## Log entry: minimum optical phonon frequency, volume per atom and density of crystals that contain zinc

This entry collects minimum optical phonon frequency, volume per atom and density of 13 crystals that contain zinc. We calculated everything with PBEsol, using VASP.

```
crystal      structure  min. optical phonon at Γ (cm⁻¹)  volume per atom (Å³)  density (g/cm³)
ZnHgSe2             Cm                             19.4                25.538            6.891
MgZnHg2Te4        Pmm2                             19.2                32.558            6.383
Zn3HgTe2Se2       Pmm2                             22.8                26.659            6.306
ZnAlCd            P4mm                             37.5                18.180            6.235
SrZnSbF         P4/nmm                             42.4                21.276            5.732
MgZn5Te6          P3m1                             27.6                28.795            5.367
Zn4TeSeS2         Pmm2                             52.0                22.039            5.012
MgZn3O4            R3m                             69.1                11.851            4.982
ZnF2          P4_2/mnm                             56.0                11.660            4.907
MgZn2O3             R3                            104.9                11.857            4.740
ZnGeO2          Pmc2_1                             59.7                15.146            4.660
Li2ZnCdP2          R3m                             77.9                16.820            4.173
LiZnAl            P4mm                            107.0                16.647            3.302
```

The minimum optical phonon frequency runs from 19.2 cm⁻¹ for MgZnHg2Te4 up to 107.0 cm⁻¹ for LiZnAl. Minimum optical phonon frequency and density tend to move in opposite directions here: where the minimum optical phonon frequency is higher, the density is mostly lower. ZnHgSe2 and MgZnHg2Te4 don't fit this. The minimum optical phonon frequency of ZnHgSe2 is higher (19.4 cm⁻¹ vs. 19.2 cm⁻¹), but its density of 6.891 g/cm³ is higher than the 6.383 g/cm³ of MgZnHg2Te4. If we group the 3 crystals that contain mercury on their own, their minimum optical phonon frequency averages 20.5 cm⁻¹. The others average 63.4 cm⁻¹.